# Calculated Fermi velocity, minimum optical phonon frequency, maximum zone-centre phonon frequency without LO shift and volume per atom across crystals with the fluorite structure

The table below lists the Fermi velocity, minimum optical phonon frequency, maximum zone-centre phonon frequency without LO shift and volume per atom of 14 crystals with the fluorite structure, all calculated with r2SCAN in VASP.

| crystal | mean Fermi velocity (×10⁵ m/s) | min. optical phonon at Γ (cm⁻¹) | max. phonon at Γ, no LO shift (cm⁻¹) | volume per atom (Å³) |
|---|---|---|---|---|
| VH2 | 3.6 | 1153.1 | 1392.6 | 6.13 |
| TiH2 | 2.0 | 1112.0 | 1322.0 | 7.15 |
| ScH2 | 5.9 | 997.1 | 1225.7 | 9.05 |
| ErH2 | 0.6 | 922.6 | 1157.0 | 11.44 |
| YH2 | 6.8 | 927.0 | 1133.1 | 11.71 |
| LaH2 | 5.4 | 804.1 | 962.5 | 15.12 |
| SmH2 | 0.5 | 777.1 | 872.9 | 14.18 |
| CoSi2 | 7.9 | 339.3 | 350.6 | 12.50 |
| TiAl2 | 4.6 | 238.8 | 326.1 | 19.77 |
| NiGe2 | 8.3 | 180.8 | 203.9 | 15.28 |
| NiAs2 | 5.5 | 156.5 | 166.2 | 16.40 |
| PtSn2 | 9.4 | 128.6 | 142.4 | 22.64 |
| PtW2 | 4.3 | 129.3 | 130.4 | 18.48 |
| AuSb2 | 11.2 | 74.0 | 95.5 | 26.60 |

Sort the crystals by volume per atom, and their minimum optical phonon frequencies mostly run the other way. With a volume per atom of 15.12 Å³, LaH2 outranks CoSi2 at 12.50 Å³. Its minimum optical phonon frequency, however, comes out higher: 804.1 cm⁻¹ for LaH2 against 339.3 cm⁻¹ for CoSi2. Split the table in two: 7 crystals contain hydrogen and average a volume per atom of 10.68 Å³, and the remaining ones average 18.81 Å³.